The table below lists the density and mean nearest-neighbour distance of 16 crystals of space group F222, calculated at the PBEsol level with VASP 6.6.1. The mean atomic mass is derived from the formula, not from the calculations.

| crystal | density (g/cm³) | mean nearest-neighbour distance (Å) | mean atomic mass (u) |
|---|---|---|---|
| InAgAu2 | 14.370 | 2.89 | 154.2 |
| InAg2Au | 12.335 | 2.91 | 131.9 |
| TaWSi4 | 9.504 | 2.53 | 79.5 |
| HfSiGe | 9.393 | 2.66 | 93.1 |
| HfTaSi4 | 8.731 | 2.58 | 78.6 |
| HfVSi2Ge2 | 7.958 | 2.58 | 71.8 |
| ZrHfSi2Ge2 | 7.815 | 2.67 | 78.5 |
| SrYPd4C4 | 7.553 | 2.16 | 65.0 |
| CdHgAs4 | 6.800 | 2.53 | 102.1 |
| TiTaSi4 | 6.713 | 2.53 | 56.9 |
| AlIn2Sb2As | 6.636 | 2.79 | 95.8 |
| ZrSiGe | 6.283 | 2.68 | 64.0 |
| ScGeSbTe4 | 6.011 | 2.90 | 107.1 |
| TiNbSi4 | 4.969 | 2.53 | 42.2 |
| TiVSi4 | 4.462 | 2.48 | 35.2 |
| ZnCdP4 | 4.218 | 2.30 | 50.3 |

Of the crystals listed, InAg2Au has the largest mean nearest-neighbour distance (2.91 Å) and SrYPd4C4 the smallest (2.16 Å). There is a general tendency for the mean atomic mass to be higher where the mean nearest-neighbour distance is larger. ZrSiGe and CdHgAs4 are an exception: the mean nearest-neighbour distance of ZrSiGe is larger (2.68 Å against 2.53 Å), but its mean atomic mass of 64.0 u is lower than that of CdHgAs4 (102.1 u). TiNbSi4 and SrYPd4C4 are a further exception: TiNbSi4 has the larger mean nearest-neighbour distance (2.53 Å against 2.16 Å), yet its mean atomic mass, at 42.2 u, is lower than that of SrYPd4C4 at 65.0 u.